## Listing of volume per atom, density and band gap for crystals of space group I4_1/amd

The volume per atom, density and band gap of 13 crystals of space group I4_1/amd follow, all computed in the unnamed plane-wave code with HSE06.

```
crystal  volume per atom (Å³)  density (g/cm³)  band gap (eV)
Sb                     28.425             7.11           0.00
SnO2                   13.528             6.17           3.47
TiO2                   11.296             3.91           3.71
BaCu2O2                16.634             5.92           2.61
LaGe2                  23.948             6.57           0.00
SrAg2S2                24.297             5.02           3.08
HfCuN2                 11.440             9.80           0.00
ZrSiO4                 10.885             4.66           6.49
Cu2PbO2                15.164             8.02           1.67
MgHfN2                 11.152             8.59           1.79
LuVO4                  12.809             6.26           4.59
ScVO4                  11.662             3.79           4.25
LaGa2                  23.882             6.45           0.00
```

The highest density belongs to HfCuN2 (9.80 g/cm³), the lowest to ScVO4 (3.79 g/cm³). Across the table, densities and band gaps mostly move in opposite directions. Not every pair follows the rule. The density of MgHfN2 is higher than that of LaGa2, 8.59 g/cm³ against 6.45 g/cm³, yet its band gap, 1.79 eV, is larger than that of LaGa2, 0.00 eV. Splitting the table gives a mean density of 7.91 g/cm³ for the 3 crystals that contain copper and 5.85 g/cm³ for the rest.